Computed Young's modulus, Poisson's ratio and elastic constant C13 of crystals of space group I4/mmm

Tabulated are calculated Young's modulus, Poisson's ratio and elastic constant C13 (PET-OMAD-S, UPET 0.3.1) for 19 crystals of space group I4/mmm.

```
crystal,Young's modulus (GPa),Poisson's ratio,C13 (GPa)
BaCaPd4Bi4,46.7,0.37,54
Sr2HgH6,51.0,0.28,31
SnPb4Te5,52.8,0.29,3
Pb5SeS4,63.5,0.30,12
Si,93.4,0.31,53
TlPd3,123.4,0.37,146
CaRu2As2,141.3,0.27,65
SrFe2P2,142.3,0.24,62
SrCu2Si2,144.8,0.22,52
LaNi2P2,170.3,0.26,83
NbGa3,174.4,0.26,53
CaRh2Si2,180.9,0.26,78
YRu2Si2,186.5,0.29,107
Al3Ru2,245.6,0.27,123
ZrCo2Si2,267.8,0.25,119
Lu3InN4,280.4,0.12,61
W4Mo3,290.4,0.33,202
Zr2TiN3,346.9,0.26,107
YSc4N5,361.2,0.18,85
```

The Young's modulus ranges from 46.7 GPa for BaCaPd4Bi4 to 361.2 GPa for YSc4N5. Crystals with a higher Young's modulus mostly have a higher elastic constant C13 as well. Counter to this, the elastic constant C13 of Lu3InN4 (61 GPa) is lower than that of TlPd3 (146 GPa), although Lu3InN4 has the higher Young's modulus (280.4 GPa against 123.4 GPa). A mean Young's modulus of 329.5 GPa holds for the 3 crystals that contain nitrogen, compared with 148.4 GPa for the others.